**Sheets that contain tungsten: effective hole mass, layer spacing and band gap**

The table below lists the effective hole mass, layer spacing and band gap of 8 sheets that contain tungsten, all calculated with rev-vdW-DF2 in VASP.

| crystal | form | hole mass (mₑ) | layer spacing (Å) | band gap (eV) |
|---|---|---|---|---|
| W4Se7S | 2 layers | 1.3 | 6.53 | 1.3 |
| W3Se2S4 | 2 layers | 1.3 | 6.36 | 1.2 |
| WMo3O12 | 2 layers | 1.2 | 7.25 | 1.2 |
| WMoTe2S2 | 2 layers | 1.8 | 6.89 | 1.2 |
| WS2 | 5 layers | 0.7 | 6.21 | 1.1 |
| W2TeS3 | 2 layers | 0.8 | 6.27 | 0.9 |
| WMoTeSe3 | 2 layers | 1.2 | 6.55 | 0.9 |
| W2TeSe2S | 2 layers | 0.5 | 6.72 | 0.8 |

Among these crystals, W2TeSe2S has the smallest effective hole mass, 0.5 mₑ, while WMoTe2S2 has the largest effective hole mass, 1.8 mₑ. A larger effective hole mass is usually found in the crystals with a larger band gap, although not in every case. An example that breaks the trend is W4Se7S, which has a larger band gap than WMoTe2S2 (1.3 eV and 1.2 eV) but an effective hole mass that is smaller (1.3 mₑ and 1.8 mₑ). The 3 crystals that contain molybdenum have a mean effective hole mass of 1.4 mₑ, the others one of 0.9 mₑ.